## Table: net spin moments per atom of crystals of four elements

Below are 10 crystals of four elements. Their net spin moments per atom come from calculations with WC, run in SIESTA 5.4.2. Before these calculations, each structure had been relaxed with PBEsol. Keep in mind that the mean atomic mass is fixed by the formula. It is not an outcome of the calculations.

| crystal | structure | net moment per atom (μB) | mean atomic mass (u) |
|---|---|---|---|
| MnCdB4H16 | Cmm2 | 0.23 | 10 |
| Ti2ZnNiO6 | R3 | 0.20 | 32 |
| Fe2CoNiB2 | Cm | 0.89 | 42 |
| MnAl4Co2Ni | Pmmm | 0.12 | 42 |
| Ti2Nb3CrN6 | P3m1 | 0.18 | 43 |
| BaCoSO | Cmcm | 0.72 | 61 |
| Co5Ru2Si2Ge2 | P3m1 | 0.20 | 63 |
| Al3CoPtRu | P4mm | 0.04 | 73 |
| VCuI2F | P2/m | 0.00 | 77 |
| FeCoNiPt | Pmm2 | 1.40 | 92 |

We find no clear trend connecting net spin moment per atom and mean atomic mass for these crystals.

Calculations of this kind do not show whether all of these crystals can be made. Some of them exist only on paper.